**Calculated effective hole mass, band gap and maximum atomic spin moment of crystals that contain iron**

The following table gives 6 crystals that contain iron together with their effective hole mass, band gap and maximum atomic spin moment, as obtained from PBE+U calculations run in SIESTA. The structures themselves come from an earlier relaxation with PBEsol, not from the method used for the properties. The mean atomic mass in the table is not a calculated result. It follows directly from the chemical formula.

| crystal | structure | mean atomic mass (u) | hole mass (mₑ) | band gap (eV) | max. spin moment of an atom (μB) |
|---|---|---|---|---|---|
| LiFeS2O8 | C2/m | 21 | 1.870 | 1.6 | 4.2 |
| LaScFeBiO6 | R3 | 54 | 1.547 | 2.1 | 4.1 |
| KHf2FeO6 | Amm2 | 55 | 1.790 | 1.5 | 4.2 |
| La2ScFeO6 | R-3 | 47 | 1.051 | 1.9 | 4.1 |
| Ta2FeBiO8 | Cm | 63 | 1.971 | 1.6 | 4.2 |
| GaFeBi2O6 | R3 | 64 | 1.744 | 2.0 | 4.1 |

If you sort the table by maximum atomic spin moment, you will find that a larger maximum atomic spin moment generally means a larger effective hole mass. Of all the crystals in the table, Ta2FeBiO8 has the largest effective hole mass, at 1.971 mₑ, and La2ScFeO6 the smallest effective hole mass, at 1.051 mₑ.